Computed values of volume per atom and density for crystals with the rock-salt structure

The following table gives 16 crystals with the rock-salt structure together with their volume per atom and density, as obtained from r2SCAN+rVV10 calculations run in VASP 6.6.1. Do not mistake the mean atomic mass for a computed property, because it comes straight from the formula of each crystal.

```
crystal  volume per atom (Å³)  density (g/cm³)  mean atomic mass (u)
GaN                      9.37             7.42                 41.87
NbC                     11.20             7.78                 52.46
NaH                     13.49             1.48                 12.00
LiCl                    16.15             2.18                 21.20
NdN                     16.54             7.94                 79.12
KF                      18.39             2.62                 29.05
ScSi                    20.36             2.98                 36.52
AgCl                    20.81             5.72                 71.66
BaO                     21.50             5.92                 76.66
PbS                     26.28             7.56                119.63
InSb                    27.89             7.04                118.29
PbSe                    29.04             8.18                143.09
SnTe                    31.80             6.43                123.16
PbTe                    34.31             8.10                167.40
RbBr                    40.19             3.42                 82.69
BaTe                    43.78             5.02                132.47
```

The mean atomic mass follows the volume per atom fairly well here. In most pairs of crystals, the one with the larger volume per atom also has the higher mean atomic mass. One exception is worth pointing out: LiCl has a larger volume per atom than GaN (16.15 Å³ against 9.37 Å³), but its mean atomic mass is lower, 21.20 u compared with 41.87 u.